The unnamed code was used to calculate distance to the site's neighbours and density of states near the Fermi level at the PBEsol level for 10 point defects in crystals that contain tantalum, and the table reports the values obtained.

| crystal | crystal structure | defect | mean distance to neighbours (Å) | DOS within 0.4 eV of the Fermi level (states/eV per atom) |
|---|---|---|---|---|
| TaCo2 | cubic Laves | Sc-doped, cell of 24 atoms | 2.8148 | 1.359 |
| TiTa4Mo5 | P4/mmm | V-doped, cell of 40 atoms | 2.7015 | 0.879 |
| Ta5Te2 | – | Nb-doped, sheet, cell of 28 atoms | 3.0554 | 0.716 |
| Ti7TaC4 | R3m | Zr-doped, cell of 48 atoms | 2.2278 | 0.548 |
| Ta3CN2 | R32 | Mo-doped, cell of 24 atoms | 2.2139 | 0.381 |
| Ta6C2N | P312 | B-doped, cell of 27 atoms | 2.1958 | 0.350 |
| KLaTaFeO6 | P4mm | 8.33% N | 1.9469 | 0.273 |
| TaSi4C5 | Imm2 | 25% P | 1.8165 | 0.235 |
| Ba3TiTa2O9 | P-3m1 | N-doped, cell of 45 atoms | 1.9791 | 0.216 |
| Ta4N5 | I4/m | S-doped, cell of 36 atoms | 2.4282 | 0.214 |

- The data show a tendency for a larger distance to the site's neighbours to go with a higher density of states near the Fermi level.
- The tendency does not hold for S-doped Ta4N5 compared with B-doped Ta6C2N. Although the distance to the site's neighbours of S-doped Ta4N5 is larger (2.4282 Å against 2.1958 Å), its density of states near the Fermi level, 0.214 states/eV per atom, is lower than the 0.350 states/eV per atom of B-doped Ta6C2N.
- The highest density of states near the Fermi level in the table belongs to Sc-doped TaCo2 (1.359 states/eV per atom), the lowest to S-doped Ta4N5 (0.214 states/eV per atom).